# Volume per atom and lattice parameter b of crystals of space group P1

Below are 8 crystals of space group P1. The columns give their volume per atom and lattice parameter b. These values come from PBE+D3 calculations in SIESTA 5.4.2.

```
crystal       volume per atom (Å³)   b (Å)
Zn4Si2GeSnN8                11.602  5.4633
Si2SnS3O3                   19.006  5.7417
Si2SnS2O4                   17.522  5.8344
Si2SnS5O                    22.274  6.0342
Si3GeAs4O2                  20.423  6.1161
SiGe3As4O2                  21.215  6.2237
Mg2Zn4CdSnO8                13.450  6.6287
AlInP6O18                   12.355  7.3422
```

No clear link between the volume per atom and the lattice parameter b appears in this table. The largest lattice parameter b belongs to AlInP6O18, with 7.3422 Å. The smallest belongs to Zn4Si2GeSnN8, with 5.4633 Å.